Table of surface energy and band gap for films that contain indium

Below are surface energy and band gap for 16 films that contain indium. Every value is a calculated result. The calculations used r2SCAN and were run in GPAW.

```json
[
  {"crystal": "Na3In2CoO6(010)", "crystal structure": "C2/m", "film": "4.7 Å", "surface energy (J/m²)": 1.52, "band gap (eV)": 0.80},
  {"crystal": "InHO2(100)", "crystal structure": "Pmn2_1", "film": "5.0 Å", "surface energy (J/m²)": 1.49, "band gap (eV)": 1.95},
  {"crystal": "AlInO3(10-10)", "crystal structure": "P6_3/mmc", "film": "8.5 Å", "surface energy (J/m²)": 1.14, "band gap (eV)": 1.94},
  {"crystal": "YScInN3(010)", "crystal structure": "Imm2", "film": "9.5 Å", "surface energy (J/m²)": 1.07, "band gap (eV)": 1.66},
  {"crystal": "In3Pd2(11-20)", "crystal structure": "P-3m1", "film": "9.1 Å", "surface energy (J/m²)": 0.93, "band gap (eV)": 0.00},
  {"crystal": "In2Au(110)", "crystal structure": "antifluorite", "film": "11.6 Å", "surface energy (J/m²)": 0.69, "band gap (eV)": 0.00},
  {"crystal": "GaIn2SbAs2(010)", "crystal structure": "Imm2", "film": "6.4 Å", "surface energy (J/m²)": 0.62, "band gap (eV)": 0.48},
  {"crystal": "InAgSe2(11-20)", "crystal structure": "R-3m", "film": "9.9 Å", "surface energy (J/m²)": 0.56, "band gap (eV)": 0.00},
  {"crystal": "In4Au(110)", "crystal structure": "Ccce", "film": "11.3 Å", "surface energy (J/m²)": 0.54, "band gap (eV)": 0.00},
  {"crystal": "CuInS2(110)", "crystal structure": "I-42d", "film": "9.7 Å", "surface energy (J/m²)": 0.52, "band gap (eV)": 0.89},
  {"crystal": "In3As2P(100)", "crystal structure": "Imm2", "film": "4.3 Å", "surface energy (J/m²)": 0.51, "band gap (eV)": 1.93},
  {"crystal": "GaIn3Sb2As2(010)", "crystal structure": "Cm", "film": "11.0 Å", "surface energy (J/m²)": 0.51, "band gap (eV)": 0.78},
  {"crystal": "Al2InSb3(11-20)", "crystal structure": "P3m1", "film": "4.4 Å", "surface energy (J/m²)": 0.46, "band gap (eV)": 1.66},
  {"crystal": "In2SbAs(11-20)", "crystal structure": "P3m1", "film": "6.7 Å", "surface energy (J/m²)": 0.44, "band gap (eV)": 0.99},
  {"crystal": "AlIn2Sb3(100)", "crystal structure": "I-4m2", "film": "4.6 Å", "surface energy (J/m²)": 0.42, "band gap (eV)": 1.34},
  {"crystal": "Al2InBi2As(010)", "crystal structure": "Cm", "film": "4.5 Å", "surface energy (J/m²)": 0.39, "band gap (eV)": 1.52}
]
```

The band gap does not follow the surface energy in any clear way here. The mean band gap is 1.61 eV for the 4 crystals that contain aluminium and 0.79 eV for all others.